LDA calculations in Elk gave the minimum direct gaps listed here for 6 crystals of two elements. Structures: relaxed with rev-vdW-DF2 before these calculations. Mean atomic mass comes from the formula, not from the calculations.

```
crystal  structure  minimum direct gap (eV)  mean atomic mass (u)
HgS         P3_221                     1.21                116.33
HfS2     CdI2 type                     1.65                 80.87
MoS2      P6_3/mmc                     1.66                 53.36
PbO           Cmce                     1.74                111.60
PbI2     CdI2 type                     2.02                153.67
PbO           Pbcm                     2.14                111.60
```

- The minimum direct gap ranges from 1.21 eV for HgS to 2.14 eV for PbO (Pbcm).
- No clear link between mean atomic mass and minimum direct gap appears in these values.
- The 3 crystals that contain lead have a mean minimum direct gap of 1.97 eV, the others one of 1.51 eV.